The table below lists the minimum optical phonon frequency, elastic constant C13 and Young's modulus of 13 crystals of space group R-3m, all of which I calculated with PET-MAD-S 1.6 in UPET.

```
crystal     min. optical phonon at Γ (cm⁻¹)  C13 (GPa)  Young's modulus (GPa)
MgAl2As2                               83.9      39.30                   87.6
MgGa2As2                               78.8      37.48                   90.8
Zr2HfAl2N5                             78.2     108.77                  338.7
Ta3NbC4                                75.2     187.11                  341.1
Ta4Nb3C7                               62.2     177.71                  332.6
MgIn2As2                               57.4      34.01                   66.5
Hf5SiN8                                57.3     127.32                  246.8
Cs2ClF                                 51.3      14.87                   22.9
LuYSe2F2                               45.3      31.80                   90.0
Zn2Ag3                                 40.7      58.51                   67.5
Na3LiI4                                36.0      12.39                   28.4
CuAu6                                  22.8     101.66                   67.1
ZrMoN2                               −128.1     196.26                  209.5
```

The elastic constant C13 ranges from 12.39 GPa for Na3LiI4 to 196.26 GPa for ZrMoN2. There is a rough trend in the table. The crystals with a higher elastic constant C13 usually also have a higher Young's modulus. For CuAu6 and MgGa2As2, the relation is reversed. The elastic constant C13 of CuAu6 is higher (101.66 GPa against 37.48 GPa), but its Young's modulus is lower (67.1 GPa against 90.8 GPa). I also looked at the series MgAl2As2 39.30 GPa, MgGa2As2 37.48 GPa, MgIn2As2 34.01 GPa. Here a single element is replaced by the next one down its group, and each replacement lowers the elastic constant C13.

Where the table gives a negative phonon frequency, the frequency is really imaginary. I take this to mean that the structure is not stable in this form.